I calculated the Poisson's ratio, elastic constant C12 and elastic constant C44 for 9 crystals of space group Fd-3m with PBEsol, using Quantum ESPRESSO 7.5, and put the results in the table below. The mean atomic mass column comes straight from the formula, not from the calculations.

| crystal | Poisson's ratio | C12 (GPa) | C44 (GPa) | mean atomic mass (u) |
|---|---|---|---|---|
| TaW | 0.3520 | 199.1 | 79.45 | 182 |
| Nb2Cd2O7 | 0.2838 | 109.2 | 84.16 | 48 |
| Ta2Cd2O7 | 0.2775 | 113.7 | 92.38 | 64 |
| LiZn | 0.2434 | 41.0 | 53.48 | 36 |
| SnS2 | 0.2298 | 28.8 | 34.87 | 61 |
| LiGa | 0.2298 | 38.2 | 51.25 | 38 |
| WS2 | 0.2249 | 50.9 | 61.86 | 83 |
| HfS2 | 0.2194 | 30.2 | 38.94 | 81 |
| LiAl | 0.2108 | 38.3 | 57.73 | 17 |

- As a rule, a higher elastic constant C12 goes along with a higher elastic constant C44 in this table, though it doesn't hold for every pair.
- A case that breaks the pattern is TaW. Its elastic constant C12 is higher than that of Nb2Cd2O7 (199.1 GPa vs. 109.2 GPa), and still its elastic constant C44 is lower, 79.45 GPa against 84.16 GPa for Nb2Cd2O7.
- Averaged over the 3 crystals that contain sulfur, the elastic constant C12 is 36.6 GPa, compared with 89.9 GPa for the others.
- The highest elastic constant C12 here belongs to TaW, at 199.1 GPa. The lowest elastic constant C12 belongs to SnS2, at 28.8 GPa.